Band gaps in crystals of space group R-3m that contain bromine

Calculations with PBEsol in the unnamed code gave the band gaps of 6 crystals of space group R-3m that contain bromine. The table shows the results. The column for mean atomic mass does not come from the calculations. It is taken from the formula.

```
crystal  band gap (eV)  mean atomic mass (u)
Cs2BrF            4.38                 91.18
Cs2IBr            3.92                118.16
ZnBr2             3.22                 75.06
CdBr2             2.86                 90.74
NiBr2             0.47                 72.83
Br                0.00                 79.90
```

The band gap is largest for Cs2BrF, at 4.38 eV. It is smallest for Br, at 0.00 eV. There is a trend between the mean atomic mass and the band gap. Crystals with a higher mean atomic mass mostly show a larger band gap. An exception is Cs2IBr. Its mean atomic mass of 118.16 u is higher than the 91.18 u of Cs2BrF. Its band gap of 3.92 eV is smaller than the 4.38 eV of Cs2BrF.